## Calculated longitudinal speed of sound, band gap and volume per atom of crystals that contain selenium

The table lists the longitudinal speed of sound, band gap and volume per atom of 7 crystals that contain selenium. All values were calculated with SOGGA in VASP.

| crystal | structure | longitudinal speed of sound (km/s) | band gap (eV) | volume per atom (Å³) |
|---|---|---|---|---|
| Mg3BeSe4 | P-43m | 4.79 | 2.6 | 23.424 |
| MgBe3Se4 | P-43m | 5.35 | 2.5 | 18.950 |
| MgZn2SeS2 | I-4m2 | 5.12 | 2.0 | 21.169 |
| GaAgSe2 | I-42d | 3.85 | 0.3 | 23.987 |
| NiSe | NiAs type | 4.91 | 0.0 | 14.531 |
| InAgTeSe | I2_12_12_1 | 3.37 | 0.0 | 29.681 |
| ZrSe | NiAs type | 5.80 | 0.0 | 19.073 |

The data show a tendency for the volume per atom and the longitudinal speed of sound to move in opposite directions. A crystal with a larger volume per atom mostly has a lower longitudinal speed of sound. The trend does not hold for ZrSe relative to NiSe. The volume per atom is larger for ZrSe (19.073 Å³) than for NiSe (14.531 Å³). The longitudinal speed of sound of ZrSe (5.80 km/s) is nonetheless higher than that of NiSe (4.91 km/s). The longitudinal speed of sound ranges from 3.37 km/s for InAgTeSe to 5.80 km/s for ZrSe.